The table below gives the maximum gap near the Fermi level, outward shift of the neighbours and maximum shift of a host atom of 14 selenium vacancies in crystals that contain sulfur, calculated with PBEsol in the unnamed code.

```
crystal      crystal structure                                                defect  max. gap near the Fermi level (eV)  mean outward shift of neighbours (Å)  max. shift of a host atom (Å)
MgPb5Se4S2                 P-1           Se vacancy (next to 6 Pb), cell of 35 atoms                                 0.2                                −0.101                           0.25
MgCdSeS                   P3m1                          Se vacancy, cell of 35 atoms                                 1.6                                −0.318                           0.89
Cd2SeS                   P-4m2                          Se vacancy, cell of 31 atoms                                 1.5                                −0.474                           0.47
Hf3Se2S4                     –                   Se vacancy, sheet, cell of 26 atoms                                 1.3                                 0.295                           0.30
Cd10Se9S                    Cm            Se vacancy (site 6 of 9), cell of 39 atoms                                 0.9                                −0.275                           0.80
ZnCd6Se3S4                 R3m            Se vacancy (site 3 of 3), cell of 41 atoms                                 0.8                                −0.525                           0.54
Ge2SeS                       –                   Se vacancy, sheet, cell of 31 atoms                                 0.8                                −0.416                           0.62
Ga2Se2S                   Imm2                          Se vacancy, cell of 44 atoms                                 1.3                                −0.121                           0.71
Zn2Cd3Se2S3                R3m  Se vacancy (next to 3 Cd and 1 Zn), cell of 29 atoms                                 1.1                                −0.373                           0.59
Pb7TeSe5S                  R3m            Se vacancy (site 1 of 5), cell of 41 atoms                                 0.2                                −0.102                           0.13
Sn3Se5S                      –     Se vacancy (site 2 of 5), sheet, cell of 26 atoms                                 0.7                                 0.206                           0.25
Hf3SnSe2S6                   –                   Se vacancy, sheet, cell of 35 atoms                                 0.6                                 0.188                           0.48
Cd5Se2S3                   R3m            Se vacancy (site 1 of 2), cell of 29 atoms                                 0.9                                −0.453                           0.52
Pb7Se2S5                  C2/m                          Se vacancy, cell of 27 atoms                                 0.2                                −0.109                           0.13
```

Taking only the 3 crystals that contain lead, the maximum gap near the Fermi level averages 0.2 eV. The remaining crystals average 1.0 eV. On the whole, the maximum shift of a host atom and the maximum gap near the Fermi level rise together: a larger maximum shift of a host atom mostly goes with a larger maximum gap near the Fermi level.

Compare the Se vacancy in Ge2SeS with the Se vacancy in Cd2SeS: the maximum shift of a host atom is 0.62 Å for the Se vacancy in Ge2SeS and 0.47 Å for the Se vacancy in Cd2SeS, so the Se vacancy in Ge2SeS has the larger maximum shift of a host atom. Its maximum gap near the Fermi level, however, is smaller, 0.8 eV against 1.5 eV. A further case is the Se vacancy in ZnCd6Se3S4 compared with the Se vacancy in Hf3Se2S4. Although the Se vacancy in ZnCd6Se3S4 has the larger maximum shift of a host atom (0.54 Å versus 0.30 Å), its maximum gap near the Fermi level is smaller, at 0.8 eV versus 1.3 eV.